For 14 crystals of space group F-43m, the elastic constant C11, Poisson's ratio, volume per atom and Young's modulus were calculated with SevenNet-0 using SevenNet 0.13.0, and the results are collected in the following table.

| crystal | C11 (GPa) | Poisson's ratio | volume per atom (Å³) | Young's modulus (GPa) |
|---|---|---|---|---|
| Mg4SiSnO8 | 215.6 | 0.2869 | 10.716 | 184 |
| NbMnAlCo | 238.7 | 0.3615 | 13.389 | 156 |
| TaNbCo4 | 262.5 | 0.3783 | 12.767 | 151 |
| TaMnAlCo | 241.3 | 0.3720 | 13.345 | 150 |
| TiNbFe4 | 201.0 | 0.3290 | 12.977 | 141 |
| HfNbFe4 | 207.2 | 0.3463 | 13.807 | 138 |
| TaNbV4 | 265.3 | 0.3944 | 15.140 | 132 |
| TaW2Mo | 328.7 | 0.4279 | 16.537 | 119 |
| TiNbRuMo | 260.5 | 0.4346 | 15.861 | 84 |
| MgSc4ZnN4F4 | 135.2 | 0.3774 | 13.489 | 77 |
| InCu4Ag | 146.2 | 0.3909 | 14.435 | 76 |
| VMnAlCo | 226.3 | 0.4288 | 12.162 | 73 |
| AlNiAgRu | 140.4 | 0.4592 | 14.220 | 34 |
| K2ZrZnSe4 | 69.2 | 0.4779 | 43.699 | 9 |

Where the Young's modulus is higher, the Poisson's ratio is mostly lower. For TaNbCo4 and HfNbFe4 the tendency does not hold. With 151 GPa, the Young's modulus of TaNbCo4 is higher than the 138 GPa of HfNbFe4, yet its Poisson's ratio, 0.3783, is higher than 0.3463. In the comparison of TaNbV4 with MgSc4ZnN4F4, the tendency is broken once more. Here TaNbV4 has the higher Young's modulus of the two, at 132 GPa against 77 GPa, whereas its Poisson's ratio of 0.3944 is higher than the 0.3774 of MgSc4ZnN4F4. No single direction holds for the Poisson's ratio along VMnAlCo 0.4288, NbMnAlCo 0.3615, TaMnAlCo 0.3720, although only one element changes down its group.